The maximum gap near the Fermi level and defect formation energy of 10 copper interstitials are tabulated below. I obtained them from calculations with PBEsol, carried out in Quantum ESPRESSO 7.5.

| crystal | crystal structure | defect | max. gap near the Fermi level (eV) | defect formation energy (eV) |
|---|---|---|---|---|
| Si3Ge3N8 | C2 | Cu interstitial, cell of 29 atoms | 1.62 | 6.21 |
| GaN | wurtzite | Cu interstitial, cell of 37 atoms | 1.42 | 5.70 |
| Li2ZrF6 | P-31m | Cu interstitial, cell of 28 atoms | 1.76 | 4.98 |
| YSc2In2N5 | R-3m | Cu interstitial, cell of 31 atoms | 1.35 | 4.38 |
| La2O3 | P-3m1 | Cu interstitial, cell of 31 atoms | 2.04 | 4.20 |
| NaInO2 | R-3m | Cu interstitial, cell of 29 atoms | 1.20 | 3.83 |
| Ba3In2SeO5 | P4/mmm | Cu interstitial, cell of 34 atoms | 0.59 | 1.96 |
| AlAs | wurtzite | Cu interstitial, cell of 37 atoms | 0.82 | 1.80 |
| VGaHg4O8 | F222 | Cu interstitial, cell of 29 atoms | 0.55 | 0.76 |
| SnS2 | Fd-3m | Cu interstitial, cell of 25 atoms | 0.61 | -0.36 |

- I see a tendency for the defect formation energy to follow the maximum gap near the Fermi level: where the maximum gap near the Fermi level is larger, the defect formation energy is mostly higher too.
- Not every crystal fits. Compared with the Cu interstitial in GaN, the Cu interstitial in La2O3 has a larger maximum gap near the Fermi level (2.04 eV versus 1.42 eV) but a lower defect formation energy (4.20 eV versus 5.70 eV).
- No crystal in the table exceeds the Cu interstitial in Si3Ge3N8 in defect formation energy (6.21 eV), and none falls below the Cu interstitial in SnS2 (-0.36 eV).

For the defects, which are neutral, the energies assume exchange of atoms with the pure elements.